# Crystals that contain sulfur: mean nearest-neighbour distance and density

For 6 crystals that contain sulfur I calculated the mean nearest-neighbour distance and density with PET-OMAD-S, using UPET, and collected the results in the table below. The mean atomic mass column needs no calculation at all, since the formula fixes it.

\begin{tabular}{lrrrr}
\hline
crystal & structure & mean nearest-neighbour distance (Å) & mean atomic mass (u) & density (g/cm³) \\
\hline
MgS2 & Pa-3 & 2.26 & 29.48 & 2.631 \\
Zn2BeS3 & P3m1 & 2.20 & 39.33 & 3.725 \\
Ca3GeS & Pm-3m & 2.81 & 44.98 & 2.666 \\
Mg2Zn3SnSe3S3 & P31m & 2.44 & 58.05 & 4.090 \\
Zn2SeS & F-43m & 2.36 & 60.45 & 4.837 \\
IrS2 & Pa-3 & 2.34 & 85.45 & 9.331 \\
\hline
\end{tabular}

In this set, IrS2 has the highest density, 9.331 g/cm³, and MgS2 the lowest, 2.631 g/cm³. On the whole, mean atomic mass and density rise together here. Where the mean atomic mass is higher, the density is usually higher as well. Ca3GeS and Zn2BeS3 go against the trend. The mean atomic mass is higher for Ca3GeS (44.98 u versus 39.33 u), but the density of Ca3GeS (2.666 g/cm³) is lower than that of Zn2BeS3 (3.725 g/cm³). Why is Ca3GeS less dense than Zn2BeS3 when its atoms are heavier? Each atom takes up more space, 28.0 Å³ against 17.5 Å³, and that more than makes up for the extra mass.